A table of crystals of space group I4/mmm and their elastic constant C33 and bulk modulus

We calculated the elastic constant C33 and bulk modulus for 8 crystals of space group I4/mmm with PET-MAD-S 1.6 in UPET, and the results are listed below.

```
crystal  C33 (GPa)  bulk modulus (GPa)
Rh2IrSn      340.6                 217
TiMo2        250.0                 162
V2Ga         202.9                 150
V2Al         207.4                 145
V2In         193.8                 142
NbAl3        248.3                 122
In3AsP2      150.3                  72
KNaGa3        43.2                  31
```

There is a tendency here: a higher bulk modulus usually goes along with a higher elastic constant C33. The trend is not followed by V2Ga and NbAl3. The bulk modulus of V2Ga is higher (150 GPa, against 122 GPa for NbAl3), while the elastic constant C33 of V2Ga, at 202.9 GPa, is lower than the 248.3 GPa of NbAl3. Look at the series V2Al 145 GPa, V2Ga 150 GPa, V2In 142 GPa. Only one element is swapped, each time for the next one down its group, yet the bulk modulus does not move in one direction throughout.